Substitution energy and change in volume per atom in silicon-doped crystals

I ran SevenNet-l3i5 calculations in SevenNet on 13 silicon-doped crystals to get their substitution energy and change in volume per atom. The table gives the results.

\begin{tabular}{lrrrr}
\hline
crystal & crystal structure & defect & substitution energy (eV) & change in volume (\%) \\
\hline
BN & wurtzite & Si-doped, cell of 36 atoms & 7.87 & 3.25 \\
Sc5InN6 & P-3m1 & Si-doped, cell of 36 atoms & 4.92 & 3.27 \\
InAlN2 & Cm & Si-doped, +1\% biaxial strain in the (10-10) plane, cell of 32 atoms & 3.74 & 2.50 \\
ScGa2N3 & P6\_3mc & Si-doped, cell of 48 atoms & 3.60 & 2.31 \\
TiC & rock salt & Si-doped, cell of 54 atoms & 2.60 & 2.05 \\
Al6Sb3AsP2 & Cm & Si-doped, cell of 48 atoms & 1.37 & 0.07 \\
GaInAsP & Cm & Si-doped, cell of 32 atoms & 1.11 & 0.72 \\
AlGa2In3As6 & P-4m2 & Si-doped, cell of 24 atoms & 1.05 & -0.14 \\
Ga7Te10 & R32 & Si-doped, cell of 34 atoms & 0.79 & -0.42 \\
AlGaInAs3 & P3m1 & Si-doped, cell of 24 atoms & 0.38 & -2.58 \\
GaInP2 & Pmn2\_1 & Si-doped, −2.25\% biaxial strain in the (001) plane, cell of 32 atoms & 0.35 & -0.30 \\
Al2CuO4 & spinel & Si-doped, cell of 28 atoms & 0.11 & -0.35 \\
Nb3Ga & Pm-3n & Si-doped, cell of 32 atoms & -0.76 & -0.47 \\
\hline
\end{tabular}

I see the change in volume per atom and the substitution energy rising together in most cases: a crystal with a larger change in volume per atom usually has a higher substitution energy. Si-doped GaInP2 does not fit this: its change in volume per atom is larger than that of Si-doped Ga7Te10 (-0.30 % against -0.42 %), yet its substitution energy is lower (0.35 eV against 0.79 eV). Si-doped Al2CuO4 and Si-doped AlGaInAs3 are another exception: Si-doped Al2CuO4 has the larger change in volume per atom (-0.35 % against -2.58 %), yet its substitution energy is lower (0.11 eV against 0.38 eV). Averaged over the 4 crystals that contain nitrogen, the substitution energy is 5.03 eV. For the rest it is 0.78 eV. Si-doped BN has the highest substitution energy in the table, 7.87 eV, and Si-doped Nb3Ga the lowest, -0.76 eV.

All defects here are neutral. Their energies refer to exchanging atoms with the pure elements.